# Table of bulk modulus, shear modulus and volume per atom for crystals that contain selenium

The table below lists 7 crystals that contain selenium. For each crystal it gives the bulk modulus, shear modulus and volume per atom. All values were calculated with r2SCAN in GPAW.

```
crystal     structure  bulk modulus (GPa)  shear modulus (GPa)  volume per atom (Å³)
Cd2TeSe        Pmn2_1                  44                   15                  31.7
ZnHgTeSe         Pmm2                  50                   19                  28.7
InTlSe2        I4/mcm                  29                   14                  28.6
Cd4TeSeS2          Pm                  53                   16                  28.3
Pb2SeS           R-3m                  55                   31                  27.9
Mg3HgSe2S2       P3m1                  54                   17                  25.4
Mg2AlCuSe4      I-42m                  59                   22                  24.0
```

Let us start with the volume per atom. Cd2TeSe has the largest volume per atom in the table, at 31.7 Å³. Mg2AlCuSe4 has the smallest, at 24.0 Å³. The volume per atom and the bulk modulus tend to move in opposite directions. Where the volume per atom is larger, the bulk modulus is usually lower. A few crystals may not follow this. Not every crystal follows this trend. Compare Cd2TeSe with InTlSe2. Cd2TeSe has the larger volume per atom of the two, 31.7 Å³ against 28.6 Å³. Yet its bulk modulus is higher, 44 GPa against 29 GPa.